In this round I calculated lattice parameters a for 6 crystals of space group R-3m that contain oxygen using the unnamed code with PBE, and I list the values here. Mean atomic masses follow from the formulas alone. They are not output of the calculations.

<table>
<tr><th>crystal</th><th>mean atomic mass (u)</th><th>a (Å)</th></tr>
<tr><td>LiAlO2</td><td>16.48</td><td>2.826</td></tr>
<tr><td>CoPtO2</td><td>71.50</td><td>2.854</td></tr>
<tr><td>CoPdO2</td><td>49.34</td><td>2.862</td></tr>
<tr><td>CuCrO2</td><td>36.88</td><td>3.013</td></tr>
<tr><td>RhAgO2</td><td>60.69</td><td>3.106</td></tr>
<tr><td>YOF</td><td>41.30</td><td>3.820</td></tr>
</table>

Of the crystals in the table, YOF has the largest lattice parameter a (3.820 Å) and LiAlO2 the smallest lattice parameter a (2.826 Å). As far as these results go, there is no clear link between lattice parameter a and mean atomic mass. CoPtO2 and CoPdO2 have nearly the same lattice parameter a (2.854 Å and 2.862 Å), yet their mean atomic mass differs clearly, at 71.50 u against 49.34 u.